# Computed electron affinity, ionisation energy, surface energy and band gap, films that contain aluminium

This table holds electron affinity, ionisation energy, surface energy and band gap of 8 films that contain aluminium, all worked out by calculation in VASP 6.6.1 with r2SCAN.

\begin{tabular}{lrrrrrr}
\hline
crystal & crystal structure & film & electron affinity (eV) & ionisation energy (eV) & surface energy (J/m²) & band gap (eV) \\
\hline
Sc3AlN4(11-20) & R-3m & 6.2 Å & 2.30 & 3.81 & 2.6 & 1.5 \\
ScAlN2(11-20) & P3m1 & 6.7 Å & 1.85 & 4.47 & 1.6 & 2.6 \\
Al5AsP4(100) & Imm2 & 5.8 Å & 5.05 & 5.71 & 1.1 & 0.7 \\
AlGa4P5(11-20) & R3m & 7.7 Å & 4.14 & 5.70 & 0.9 & 1.6 \\
Al2SbP(11-20) & P3m1 & 6.1 Å & 4.51 & 5.34 & 0.7 & 0.8 \\
AlSb(11-20) & wurtzite & 13.0 Å & 3.81 & 5.15 & 0.6 & 1.3 \\
AlInBiAs(11-20) & R3m & 6.7 Å & 4.43 & 4.87 & 0.5 & 0.4 \\
Al2InBi2As(010) & Cm & 6.7 Å & 4.47 & 4.72 & 0.5 & 0.2 \\
\hline
\end{tabular}

- Crystals with a larger electron affinity mostly have a higher ionisation energy as well.
- Not every pair follows the tendency. Al2InBi2As(010) has a larger electron affinity than AlGa4P5(11-20) (4.47 eV and 4.14 eV), but its ionisation energy is lower (4.72 eV and 5.70 eV).
- Among the crystals, the 3 that contain phosphorus average 5.58 eV in ionisation energy. The others average 4.60 eV.
- At the top of the range in ionisation energy stands Al5AsP4(100), with 5.71 eV. At the bottom stands Sc3AlN4(11-20), with 3.81 eV.